# Crystals that contain phosphorus: mean nearest-neighbour distance, shear modulus, elastic constant C44 and Debye temperature

For 8 crystals that contain phosphorus, the table gives the mean nearest-neighbour distance, shear modulus, elastic constant C44 and Debye temperature. The calculations used PET-MAD-S 1.6 as implemented in UPET.

| crystal | structure | mean nearest-neighbour distance (Å) | shear modulus (GPa) | C44 (GPa) | elastic Debye temperature (K) |
|---|---|---|---|---|---|
| AlB6P7 | R3m | 1.99 | 118.1 | 102 | 900.3 |
| Al3Ga2AsP4 | R3m | 2.37 | 46.2 | 41 | 447.0 |
| Al2AsP | R3m | 2.40 | 43.4 | 38 | 446.2 |
| Hf2AsP | P6_3/mmc | 2.61 | 81.3 | 127 | 350.4 |
| Al4Sb2AsP | P3m1 | 2.51 | 33.5 | 29 | 337.6 |
| Al4Bi2SbP | I-42m | 2.54 | 30.3 | 40 | 267.8 |
| In5Sb3P2 | R3m | 2.66 | 22.2 | 20 | 215.8 |
| LuZnAgP2 | P3m1 | 2.55 | 19.8 | 7 | 209.1 |

The Debye temperature tends to be higher in crystals whose shear modulus is higher. Compare Hf2AsP and Al3Ga2AsP4. The shear modulus is 81.3 GPa for Hf2AsP and 46.2 GPa for Al3Ga2AsP4. The Debye temperature of Hf2AsP, 350.4 K, is nevertheless lower than that of Al3Ga2AsP4, 447.0 K.

Averaged over the 5 crystals that contain aluminium, the Debye temperature is 479.8 K. The other crystals average 258.4 K. At 900.3 K, the Debye temperature of AlB6P7 is the highest in the set. The Debye temperature of LuZnAgP2 is the lowest, at 209.1 K.